In this exercise we examine 19 crystals of four elements. The table reports their maximum zone-centre phonon frequency without LO shift and elastic constant C33, each calculated with PBEsol as implemented in SIESTA.

| crystal | structure | max. phonon at Γ, no LO shift (cm⁻¹) | C33 (GPa) |
|---|---|---|---|
| ZnHgTeSe | R3m | 182.8 | 84.0 |
| CaZn2SbAs | P3m1 | 202.4 | 93.5 |
| CdHgSeS | P3m1 | 264.8 | 84.1 |
| BaNa2IN | P4/mmm | 286.9 | 77.3 |
| NaScTeS | R3m | 295.1 | 67.4 |
| BaNa4S2Cl2 | P4/mmm | 330.4 | 35.1 |
| MgCd3SeS3 | R3m | 339.3 | 96.5 |
| BaNa2BrN | P4/mmm | 344.7 | 75.6 |
| AlTlAsP | R3m | 412.6 | 118.0 |
| SrCaNCl | R3m | 416.8 | 104.2 |
| MgZnNF | P-6m2 | 445.4 | 229.9 |
| Li2InPTe | P4/mmm | 464.3 | 59.6 |
| ZnPdPb2O6 | R3 | 556.7 | 109.5 |
| YScInN3 | I4mm | 574.9 | 285.3 |
| CoPdSeO | R3m | 585.8 | 392.6 |
| MgZn2CdO4 | P3m1 | 595.5 | 183.9 |
| Li6BrClO2 | P4/mmm | 596.8 | 101.1 |
| Sc2AlGaO6 | R3 | 664.2 | 248.0 |
| KRu2BiO6 | P4/mmm | 837.9 | 397.2 |

Of the crystals in the table, KRu2BiO6 has the highest elastic constant C33, at 397.2 GPa, and BaNa4S2Cl2 the lowest, at 35.1 GPa. On the whole, crystals with a higher maximum zone-centre phonon frequency without LO shift also have a higher elastic constant C33. The tendency does not hold in every case. Compare Li2InPTe and CaZn2SbAs: the former has the higher maximum zone-centre phonon frequency without LO shift (464.3 cm⁻¹ against 202.4 cm⁻¹), but its elastic constant C33 is lower (59.6 GPa against 93.5 GPa). BaNa4S2Cl2 and ZnHgTeSe provide another counterexample. With 330.4 cm⁻¹ against 182.8 cm⁻¹, BaNa4S2Cl2 has the higher maximum zone-centre phonon frequency without LO shift of the two, but its elastic constant C33, 35.1 GPa, is lower than the value of 84.0 GPa for ZnHgTeSe. The crystals CoPdSeO and Li6BrClO2 have nearly the same maximum zone-centre phonon frequency without LO shift (585.8 cm⁻¹ and 596.8 cm⁻¹) but clearly different elastic constants C33 (392.6 GPa and 101.1 GPa).